The table below lists distance to the site's neighbours and change in volume per atom for 12 gallium-doped crystals, calculated with PET-OMat-S in UPET 0.3.1.

```
crystal   crystal structure                                                                defect  mean distance to neighbours (Å)  change in volume (%)
Co3S4                 Fd-3m                                            Ga-doped, cell of 28 atoms                             2.30                   3.3
Mg3Zn2O5               C2/m                                            Ga-doped, cell of 30 atoms                             2.13                   2.1
LiAl               I4_1/amd  Ga-doped, −0.75% biaxial strain in the (001) plane, cell of 32 atoms                             2.75                   1.6
MgZnCdO3               P3m1                                            Ga-doped, cell of 24 atoms                             2.08                   0.9
W2Si3Ge              I4_1md                                            Ga-doped, cell of 24 atoms                             2.68                   0.7
SiGe                   Amm2   Ga-doped, −1.2% biaxial strain in the (100) plane, cell of 32 atoms                             2.43                   0.3
Al5Mo                  R-3c                                            Ga-doped, cell of 48 atoms                             2.81                   0.1
Al5As2P3                R3m                                            Ga-doped, cell of 30 atoms                             2.44                   0.0
ZrTi3O8                  Pm                                            Ga-doped, cell of 24 atoms                             1.94                  -0.4
Pb3TeSeS               P3m1                                            Ga-doped, cell of 24 atoms                             2.91                  -1.2
AlIn2P3               I-4m2                                            Ga-doped, cell of 30 atoms                             2.40                  -1.5
BaIn2O4              P2_1/m                                            Ga-doped, cell of 28 atoms                             2.11                  -1.9
```

Among these crystals the distance to the site's neighbours is largest for Ga-doped Pb3TeSeS (2.91 Å) and smallest for Ga-doped ZrTi3O8 (1.94 Å). A plot of the change in volume per atom against the distance to the site's neighbours for these crystals would show no clear trend. The 4 crystals that contain oxygen have a mean distance to the site's neighbours of 2.06 Å. The others have a mean of 2.59 Å.